## Results on density and volume per atom for crystals of two elements

Calculations with VASP at the PBE level have now been completed for 13 crystals of two elements, and the table gives their density and volume per atom. Mean atomic masses were taken from the formulas, not from the calculations.

```
crystal     structure  mean atomic mass (u)  density (g/cm³)  volume per atom (Å³)
Ir3C2          P6/mmm                 120.1            13.51                 14.77
TaBe        rock salt                  95.0            11.38                 13.86
InW       zinc blende                 149.3             8.35                 29.71
SiTe7           Fm-3m                 115.2             6.98                 27.39
BaMo3        P6_3/mmc                 106.3             6.37                 27.71
Sn2F     antifluorite                  85.5             6.07                 23.38
GaAs5          P6/mmm                  74.1             5.93                 20.73
YSe2             Immm                  82.3             5.26                 25.95
SrMo             Cmcm                  91.8             5.09                 29.97
VGe       zinc blende                  61.8             4.64                 22.13
Ti2P3            R-3m                  37.7             4.05                 15.48
Rb2Ge3         I4_132                  77.8             3.82                 33.79
GeBr5          P4/mmm                  78.7             3.38                 38.71
```

The highest density in the table belongs to Ir3C2, at 13.51 g/cm³, and the lowest to GeBr5, at 3.38 g/cm³. With some exceptions, the crystals whose density is higher also show a higher mean atomic mass. The trend does not hold for VGe and GeBr5. Although VGe has the higher density (4.64 g/cm³ against 3.38 g/cm³), its mean atomic mass is lower: 61.8 u against 78.7 u. Despite heavier atoms, GeBr5 is less dense than VGe. Each atom of GeBr5 occupies 38.71 Å³, each of VGe only 22.13 Å³, and with density being mean atomic mass over volume per atom, this explains the result. For the rest of the table the mean density is 7.30 g/cm³, whereas the 3 crystals that contain germanium average 3.95 g/cm³.